I computed the net spin moment per atom, density and volume per atom of 6 crystals of two elements at the HSE06 level with the unnamed code, and the table below summarizes the values.

| crystal | structure | net moment per atom (μB) | density (g/cm³) | volume per atom (Å³) |
|---|---|---|---|---|
| VAu3 | P4/mmm | 0.00 | 15.735 | 16.934 |
| CrPd4 | I4/m | 0.73 | 10.526 | 15.072 |
| LiNi8 | I4/mmm | 0.66 | 7.953 | 11.054 |
| MoO2 | fluorite | 0.67 | 7.242 | 9.779 |
| NiO | R-3m | 0.00 | 6.816 | 9.099 |
| VO2 | P4_2/mnm | 0.33 | 4.722 | 9.722 |

I obtain the largest volume per atom for VAu3, with 16.934 Å³, and the smallest for NiO, with 9.099 Å³. There is a general tendency for the volume per atom to be larger when the density is higher. For NiO and VO2, the trend is reversed: NiO has the higher density of the two (6.816 g/cm³ and 4.722 g/cm³), but the volume per atom of NiO (9.099 Å³) is smaller than that of VO2 (9.722 Å³). Throughout, the density follows from the mean atomic mass and the volume per atom: dividing the first (in u) by the second (in Å³) and multiplying by 1.6605 gives g/cm³. Separating the 3 crystals that contain oxygen from the rest gives mean volumes per atom of 9.533 Å³ and 14.353 Å³, respectively.